Using VASP 6.6.1 and LDA, we determined the change in volume per atom, maximum gap near the Fermi level and distance to the site's neighbours of 13 point defects in crystals that contain zinc. The table summarizes these results.

| crystal | crystal structure | defect | change in volume (%) | max. gap near the Fermi level (eV) | mean distance to neighbours (Å) |
|---|---|---|---|---|---|
| Mg5ZnO6 | Amm2 | 10% Li | -1.16 | 2.8 | 2.0534 |
| Zn2GeSnO6 | R3 | Ga-doped, cell of 40 atoms | 0.59 | 1.7 | 1.9308 |
| Mg2ZnO3 | P3m1 | Al-doped, cell of 36 atoms | 0.19 | 1.7 | 1.7919 |
| MgZn4S5 | R3m | 20% I | 11.17 | 1.3 | 2.8289 |
| Mg3ZnO4 | R-3m | 25% Al | 4.58 | 1.1 | 1.9888 |
| LiZnP | half-Heusler | Mg-doped, cell of 48 atoms | 1.20 | 1.1 | 2.4743 |
| MgZnO2 | P3m1 | Cu-doped, cell of 36 atoms | -0.19 | 1.1 | 1.9526 |
| ZnGeP2 | I-42d | Al-doped, cell of 32 atoms | 0.07 | 1.1 | 2.3373 |
| MgZn2CdO4 | Pmm2 | Ga-doped, −3% biaxial strain in the (100) plane, cell of 32 atoms | -0.73 | 0.9 | 1.8609 |
| ZnCdSe2 | P3m1 | S-doped, cell of 36 atoms | -0.76 | 0.6 | 2.4023 |
| Mg3Zn5O8 | Amm2 | 10% Ni | -0.31 | 0.5 | 1.9259 |
| ZnCdSeS | P3m1 | Cl-doped, −1.5% biaxial strain in the (0001) plane, cell of 36 atoms | 0.60 | 0.4 | 2.5982 |
| ZnGeN2 | R3m | O-doped, cell of 28 atoms | 1.73 | 0.2 | 2.0637 |

- The values gave no indication of a clear link between the maximum gap near the Fermi level and the distance to the site's neighbours.
- Averaged over the 3 crystals that contain cadmium, the maximum gap near the Fermi level was 0.6 eV. The remaining crystals averaged 1.3 eV.
- The maximum gap near the Fermi level ranged from 0.2 eV for O-doped ZnGeN2 to 2.8 eV for Mg5ZnO6 with 10% Li.